Computed maximum atomic spin moment and formation energy for crystals that contain lanthanum

Collected here are the maximum atomic spin moment and formation energy of 18 crystals that contain lanthanum. None of the values is taken from experiment, since each was obtained in a PBEsol calculation with VASP 6.6.1.

\begin{tabular}{lrr}
\hline
crystal & max. spin moment of an atom (μB) & formation energy (eV/atom) \\
\hline
LaCo3Ni2 (Cmmm) & 1.415 & -0.081 \\
LaMn2Ni3 (P6/mmm) & 3.069 & -0.102 \\
LaTiGe (P4/nmm) & 0.113 & -0.648 \\
La2VCoSe6 (P4/mmm) & 1.413 & -0.984 \\
LaSmSb2Te2 (P4mm) & 5.319 & -1.192 \\
La2VCoS6 (P4/mmm) & 1.125 & -1.268 \\
La2FeS2O2 (C2/m) & 3.348 & -2.278 \\
SrLaFe2O6 (P4/mmm) & 2.675 & -2.356 \\
LaYFe2O6 (P-3m1) & 3.369 & -2.384 \\
La2InFeO6 (R-3) & 3.957 & -2.489 \\
NaLa2FeO6 (R-3) & 2.311 & -2.503 \\
La2CrNiO6 (Fm-3m) & 2.096 & -2.550 \\
La2MnFeO6 (R-3) & 3.578 & -2.618 \\
LaSc2FeO6 (I-42m) & 3.901 & -2.745 \\
La2ScRuO6 (Fm-3m) & 0.701 & -2.828 \\
LaTiAl2O6 (P4/mmm) & 0.974 & -2.896 \\
La2ScFeO6 (P4/mmm) & 2.109 & -2.949 \\
LaEuVPO8 (I-4m2) & 6.026 & -2.962 \\
\hline
\end{tabular}

The calculated maximum atomic spin moment reaches its largest value for LaEuVPO8, namely 6.026 μB, and its smallest for LaTiGe, namely 0.113 μB. The values of maximum atomic spin moment give no useful indication of the formation energy within this set of crystals. Splitting the table into the 3 crystals that contain cobalt and the rest, we obtain mean maximum atomic spin moment values of 1.318 μB and 2.903 μB, respectively.

It should be kept in mind that such calculations cannot tell whether each of these crystals can be made, and several are known only on paper.